For each of 7 crystals of space group R-3, the table gives elastic constant C11, elastic constant C13 and Poisson's ratio. The values come from calculations with MACE-MPA-0, carried out in MACE.

```
crystal    C11 (GPa)  C13 (GPa)  Poisson's ratio
Sc2AlRuO6     287.98       98.4           0.3197
Zn2SiSnO6     285.61       86.2           0.4002
Na2TaNbO6     252.17       81.5           0.3258
V6Mo          239.16      172.1           0.4086
CaY2CrO6      230.31       37.7           0.3463
ScInBi2O6     200.73       35.2           0.2643
Y2TeO6         76.61      -23.2           0.0132
```

The Poisson's ratio is highest for V6Mo (0.4086) and lowest for Y2TeO6 (0.0132). The table shows a tendency for the Poisson's ratio to be higher in crystals whose elastic constant C13 is higher. An exception is Sc2AlRuO6: its elastic constant C13 is higher than that of CaY2CrO6 (98.4 GPa against 37.7 GPa), but its Poisson's ratio is lower (0.3197 against 0.3463). Calculations of this kind do not show whether all of these crystals can be made. Some exist only on paper.